## Worked example: formation energy, mean nearest-neighbour distance and Fermi velocity of crystals of space group Fm-3m

For this exercise we calculated the formation energy, mean nearest-neighbour distance and Fermi velocity of 8 crystals of space group Fm-3m with PBEsol, using the unnamed code, and collected the results in the table.

| crystal | formation energy (eV/atom) | mean nearest-neighbour distance (Å) | mean Fermi velocity (×10⁵ m/s) |
|---|---|---|---|
| Cu3Sn | 0.0451 | 2.621 | 12.4 |
| TaNb3 | -0.0018 | 2.836 | 5.3 |
| Ag3Au | -0.0052 | 2.797 | 12.8 |
| AlRu3 | -0.0082 | 2.604 | 2.2 |
| Nb3Mo | -0.0617 | 2.796 | 5.9 |
| Hf3Sn | -0.0833 | 2.999 | 2.1 |
| TiMo3 | -0.1267 | 2.704 | 5.7 |
| Li3Au | -0.3705 | 2.693 | 7.3 |

The mean nearest-neighbour distance is largest for Hf3Sn, at 2.999 Å, and smallest for AlRu3, at 2.604 Å. We looked for a link between the Fermi velocity and the mean nearest-neighbour distance in this table and found none that is clear.